**Longitudinal speed of sound and bulk modulus of crystals that contain zinc**

Here we have 8 crystals that contain zinc, and for each of them the longitudinal speed of sound and bulk modulus as calculated with SevenNet-0. The calculations were run in SevenNet. Calculations of this kind do not show whether all of these crystals can be made, and some of them exist only on paper.

```
crystal	longitudinal speed of sound (km/s)	bulk modulus (GPa)
MgZnAl4O8 (F-43m)	8.7	181
MgZnGeO4 (Imma)	7.2	164
Zn2In2O5 (P6_3/mmc)	5.6	137
MgZn5O6 (R3)	6.1	131
HfZnCu2S4 (I-42m)	4.3	69
BaZnNF (P4/nmm)	3.9	63
ZnAg2SiS4 (I-42m)	4.1	51
ZnCd3Te3Se (R3m)	3.0	35
```

The longitudinal speed of sound and the bulk modulus tend to move together. A higher longitudinal speed of sound usually comes with a higher bulk modulus, but not in every case. The tendency does not always hold. For MgZn5O6 the longitudinal speed of sound is 6.1 km/s, for Zn2In2O5 it is 5.6 km/s. The bulk modulus of MgZn5O6 is 131 GPa, which is lower than the 137 GPa of Zn2In2O5.